## Mean nearest-neighbour distance, elastic constant C12, elastic constant C44 and density of states near the Fermi level in a set of crystals of four elements

The table below lists the mean nearest-neighbour distance, elastic constant C12, elastic constant C44 and density of states near the Fermi level of 16 crystals of four elements, all of which were calculated with PBEsol in the unnamed code.

```json
[
  {"crystal": "LiInAuSn (F-43m)", "mean nearest-neighbour distance (Å)": 2.96, "C12 (GPa)": 67, "C44 (GPa)": 4, "DOS within 0.2 eV of the Fermi level (states/eV per atom)": 0.449},
  {"crystal": "BaSrPCl (P4/mmm)", "mean nearest-neighbour distance (Å)": 3.12, "C12 (GPa)": 36, "C44 (GPa)": 14, "DOS within 0.2 eV of the Fermi level (states/eV per atom)": 0.131},
  {"crystal": "VTl2CS (P-6m2)", "mean nearest-neighbour distance (Å)": 2.45, "C12 (GPa)": 77, "C44 (GPa)": 16, "DOS within 0.2 eV of the Fermi level (states/eV per atom)": 0.587},
  {"crystal": "Mg2HfGeSe6 (R3)", "mean nearest-neighbour distance (Å)": 2.60, "C12 (GPa)": 58, "C44 (GPa)": 21, "DOS within 0.2 eV of the Fermi level (states/eV per atom)": 0.133},
  {"crystal": "ZrZn4As2P2 (P4/mmm)", "mean nearest-neighbour distance (Å)": 2.45, "C12 (GPa)": 49, "C44 (GPa)": 25, "DOS within 0.2 eV of the Fermi level (states/eV per atom)": 0.184},
  {"crystal": "Y4GaAgHg2 (R-3m)", "mean nearest-neighbour distance (Å)": 3.11, "C12 (GPa)": 54, "C44 (GPa)": 26, "DOS within 0.2 eV of the Fermi level (states/eV per atom)": 0.987},
  {"crystal": "AlGaAsP3 (P3m1)", "mean nearest-neighbour distance (Å)": 2.35, "C12 (GPa)": 76, "C44 (GPa)": 44, "DOS within 0.2 eV of the Fermi level (states/eV per atom)": 0.174},
  {"crystal": "ZrNbSn2O6 (R3m)", "mean nearest-neighbour distance (Å)": 2.08, "C12 (GPa)": 120, "C44 (GPa)": 57, "DOS within 0.2 eV of the Fermi level (states/eV per atom)": 0.430},
  {"crystal": "ScInPdPt (F-43m)", "mean nearest-neighbour distance (Å)": 2.81, "C12 (GPa)": 141, "C44 (GPa)": 74, "DOS within 0.2 eV of the Fermi level (states/eV per atom)": 0.469},
  {"crystal": "Al4Co2RhRu (I4/mmm)", "mean nearest-neighbour distance (Å)": 2.50, "C12 (GPa)": 105, "C44 (GPa)": 135, "DOS within 0.2 eV of the Fermi level (states/eV per atom)": 0.282},
  {"crystal": "HfNbV2N4 (P-6m2)", "mean nearest-neighbour distance (Å)": 2.10, "C12 (GPa)": 180, "C44 (GPa)": 157, "DOS within 0.2 eV of the Fermi level (states/eV per atom)": 0.267},
  {"crystal": "V3Al2WC2 (P3m1)", "mean nearest-neighbour distance (Å)": 2.19, "C12 (GPa)": 78, "C44 (GPa)": 158, "DOS within 0.2 eV of the Fermi level (states/eV per atom)": 0.535},
  {"crystal": "HfTi3CN3 (P4mm)", "mean nearest-neighbour distance (Å)": 2.09, "C12 (GPa)": 189, "C44 (GPa)": 163, "DOS within 0.2 eV of the Fermi level (states/eV per atom)": 0.347},
  {"crystal": "TaNbV2C4 (P4/mmm)", "mean nearest-neighbour distance (Å)": 2.14, "C12 (GPa)": 226, "C44 (GPa)": 177, "DOS within 0.2 eV of the Fermi level (states/eV per atom)": 0.497},
  {"crystal": "TiTaMoP3 (P3m1)", "mean nearest-neighbour distance (Å)": 2.46, "C12 (GPa)": 114, "C44 (GPa)": 189, "DOS within 0.2 eV of the Fermi level (states/eV per atom)": 0.382},
  {"crystal": "TaMo2CN2 (P3m1)", "mean nearest-neighbour distance (Å)": 2.17, "C12 (GPa)": 192, "C44 (GPa)": 195, "DOS within 0.2 eV of the Fermi level (states/eV per atom)": 0.324}
]
```

At 226 GPa, the elastic constant C12 of TaNbV2C4 is the highest in the table, whereas BaSrPCl has the lowest elastic constant C12, with 36 GPa. There is a tendency in the table for a higher elastic constant C12 to go together with a higher elastic constant C44, even if not every crystal fits it. When LiInAuSn and ZrZn4As2P2 are compared, the tendency is reversed: LiInAuSn has the higher elastic constant C12, 67 GPa against 49 GPa, yet its elastic constant C44 is lower, 4 GPa against 25 GPa. With an elastic constant C12 of 77 GPa, VTl2CS is very close to V3Al2WC2 at 78 GPa, yet the elastic constant C44 of VTl2CS is 16 GPa compared with 158 GPa for V3Al2WC2.